### Table: band gap, density and mean nearest-neighbour distance for crystals that contain oxygen

This table holds the band gap, density and mean nearest-neighbour distance for 10 crystals that contain oxygen. None of it is measured: the numbers were computed with r2SCAN, using VASP.

```
crystal           structure  band gap (eV)  density (g/cm³)  mean nearest-neighbour distance (Å)
Sr3TaNb2O9            P-3m1            0.0             6.49                                2.173
Na2TiWO6             P4/mmm            0.0             5.36                                2.027
NbSiO4                   P2            0.0             2.96                                1.688
Ti3Cu2P6TeO24            R3            0.7             3.52                                1.617
ZrTiFe2Pb2Bi2O12         C2            1.6             7.68                                1.996
Mg5CdO6              P4/mmm            2.1             4.51                                2.078
SiGeSn2O8              P2_1            2.2             6.28                                1.871
Cr2O3                  R-3c            2.5             5.21                                1.966
La2YNbO7               Ama2            3.4             6.05                                2.119
Al2O3                Pna2_1            6.0             3.78                                1.797
```

There is a rough trend in the table: a larger mean nearest-neighbour distance mostly comes with a higher density. For Mg5CdO6 and SiGeSn2O8 the rule breaks down. The mean nearest-neighbour distance is 2.078 Å for Mg5CdO6 and 1.871 Å for SiGeSn2O8, while the density is 4.51 g/cm³ for Mg5CdO6 and 6.28 g/cm³ for SiGeSn2O8, so the density of Mg5CdO6 is lower. No crystal in the table has a mean nearest-neighbour distance above that of Sr3TaNb2O9 (2.173 Å) or below that of Ti3Cu2P6TeO24 (1.617 Å).